We report the density of states near the Fermi level and work function of 8 films that contain ruthenium, calculated at the vdW-DF-cx level with VASP 6.6.1. Prior to these calculations, the geometries were relaxed using PBEsol.

```
crystal                            film  DOS within 0.2 eV of the Fermi level (states/eV per atom)  work function (eV)
AlNiRuSi3(101)  13 Å, Al at the surface                                                        0.4                 4.4
NiRuSi3Ge(101)  13 Å, Ge at the surface                                                        0.3                 4.6
FeRu(0001)       8 Å, Fe at the surface                                                        1.3                 4.6
VRu(110)        13 Å, Ru at the surface                                                        1.4                 4.8
CoRu(0001)       8 Å, Co at the surface                                                        1.4                 4.8
NiRuSi4(101)    13 Å, Si at the surface                                                        0.3                 5.1
V3PtRu2(110)    13 Å, Pt at the surface                                                        1.1                 5.1
IrRu(0001)       8 Å, Ir at the surface                                                        0.9                 5.7
```

In this set, work function and density of states near the Fermi level appear unrelated.